For 15 crystals of space group P6_222 we calculated the mean nearest-neighbour distance and density with SevenNet-0 in SevenNet 0.13.0, and the results are in the table below. Keep in mind that the mean atomic mass is worked out from the formula alone.

\begin{tabular}{lrrr}
\hline
crystal & mean atomic mass (u) & mean nearest-neighbour distance (Å) & density (g/cm³) \\
\hline
BeF2 & 15.7 & 1.556 & 2.1 \\
TiO2 & 26.6 & 1.823 & 2.2 \\
SiO2 & 20.0 & 1.623 & 2.4 \\
CO2 & 14.7 & 1.393 & 2.9 \\
GeO2 & 34.9 & 1.748 & 3.5 \\
SnO2 & 50.2 & 1.945 & 3.6 \\
VSi2 & 35.7 & 2.497 & 4.6 \\
CrSi2 & 36.1 & 2.472 & 5.0 \\
NbSi2 & 49.7 & 2.590 & 5.6 \\
MoSi2 & 50.7 & 2.544 & 6.2 \\
TaSi2 & 79.0 & 2.585 & 8.9 \\
WSi2 & 80.0 & 2.574 & 9.7 \\
WAs2 & 111.2 & 2.733 & 11.5 \\
WSn2 & 140.4 & 2.841 & 11.7 \\
WGe2 & 109.7 & 2.669 & 11.8 \\
\hline
\end{tabular}

There is a rough trend that the mean atomic mass is higher where the mean nearest-neighbour distance is larger. The trend breaks for VSi2 and SnO2. VSi2 has a mean nearest-neighbour distance of 2.497 Å and SnO2 one of 1.945 Å, yet the mean atomic mass is 35.7 u for VSi2 and 50.2 u for SnO2, so lower for VSi2.

Here is a series where one element moves down its group: CrSi2 2.472 Å, MoSi2 2.544 Å, WSi2 2.574 Å. The mean nearest-neighbour distance rises at every step. The largest mean nearest-neighbour distance in the table belongs to WSn2 (2.841 Å), the smallest mean nearest-neighbour distance to CO2 (1.393 Å).